The Debye temperature, longitudinal speed of sound, volume per atom and Young's modulus of crystals that contain vanadium

This section turns to 10 crystals that contain vanadium, whose Debye temperature, longitudinal speed of sound, volume per atom and Young's modulus were computed with SevenNet-0 as implemented in SevenNet 0.13.0 and are listed in the table that follows.

```
crystal,structure,elastic Debye temperature (K),longitudinal speed of sound (km/s),volume per atom (Å³),Young's modulus (GPa)
Ti3VC4,Pm-3m,840.67,10.07,9.893,389
VSiC2,P3m1,564.91,8.25,10.686,151
VGeO4,P-42_1m,606.84,7.82,10.047,212
Nb3VO8,Immm,466.70,6.79,12.177,145
Ta2VN3,Amm2,500.83,6.37,10.417,343
TaNbV2O8,C222,395.31,6.17,12.899,113
TaV2MoO8,Cm,351.96,5.71,13.374,90
TaNbV2O10,P4,412.27,5.64,13.997,106
La2NbVO8,I-4,347.80,5.42,14.193,92
Ba3V2O7,I4/mmm,380.22,5.08,14.695,119
```

The largest volume per atom in the table is found for Ba3V2O7, namely 14.695 Å³, and the smallest for Ti3VC4, namely 9.893 Å³. In most cases, a crystal whose longitudinal speed of sound is higher than that of another has the smaller volume per atom of the two, though some pairs depart from this pattern. VSiC2 runs against this tendency: its longitudinal speed of sound of 8.25 km/s is higher than that of VGeO4 (7.82 km/s), yet its volume per atom, 10.686 Å³, is larger than the 10.047 Å³ found for VGeO4.